### Effective hole mass, band gap and effective electron mass across crystals that contain selenium

The table below lists the effective hole mass, band gap and effective electron mass of 9 crystals that contain selenium, all calculated with revPBE in GPAW 26.7.0. These runs used structures relaxed previously with r2SCAN.

| crystal | hole mass (mₑ) | band gap (eV) | electron mass (mₑ) |
|---|---|---|---|
| Zn3HgTe2Se2 (Cm) | 0.2 | 0.4 | 0.059 |
| CdPbSe2 (P-4m2) | 0.7 | 0.9 | 0.307 |
| Zn3HgTeSe3 (Cm) | 0.2 | 0.5 | 0.062 |
| Y3BiSe2O4 (Amm2) | 0.6 | 1.8 | 0.929 |
| MgZnCd2Se4 (Imm2) | 0.3 | 1.2 | 0.112 |
| MgCdSeS (Pmm2) | 0.4 | 1.7 | 0.179 |
| Tl3AsSe3 (R3m) | 0.4 | 0.8 | 0.338 |
| Zn3HgTe3Se (Cm) | 0.2 | 0.4 | 0.059 |
| Lu3AsSe3 (R3m) | 0.5 | 0.8 | 0.542 |

- Averaged over the 3 crystals that contain tellurium, the band gap is 0.4 eV. For the remainder the average is 1.2 eV.
- By and large, the effective hole mass rises with the band gap. Crystals whose band gap is larger tend to have an effective hole mass that is larger.
- MgZnCd2Se4 goes against this: its band gap is larger than that of Lu3AsSe3 (1.2 eV against 0.8 eV), yet its effective hole mass is smaller (0.3 mₑ against 0.5 mₑ).